# Calculated band gaps of crystals of three elements

The table lists the band gaps of 13 crystals of three elements, calculated with DD-r2SCANH in VASP. The geometries were taken from an earlier relaxation with r2SCAN. The mean atomic mass is derived from the composition and does not depend on the calculations.

```
crystal            band gap (eV)  mean atomic mass (u)
MgCd3Se4 (P-43m)            2.34                  84.7
NaBeBi (P6_3/mmc)           1.41                  80.3
ZnCd3S4 (P-43m)             2.83                  66.4
Mg3CdSe4 (P-43m)            3.65                  62.7
PbTiO3 (P4mm)               3.48                  60.6
Hf3TiO8 (P-43m)             5.79                  59.3
LuVO4 (I4_1/a)              4.82                  48.3
AlGa3O6 (R3)                6.42                  33.2
CsBe4P3 (P4/mmm)            1.74                  32.7
ScAlN2 (C2/m)               2.00                  25.0
Al2CO (R-3m)                2.24                  20.5
CaMgC4 (Cmmm)               4.42                  18.7
SiCN2 (Pmn2_1)              3.36                  17.0
```

A plot of the band gap against the mean atomic mass would show no clear trend for this set. In this set, NaBeBi has the smallest band gap, 1.41 eV, and AlGa3O6 the largest, 6.42 eV. The 5 crystals that contain oxygen have a mean band gap of 4.55 eV. For the others, the mean is 2.72 eV.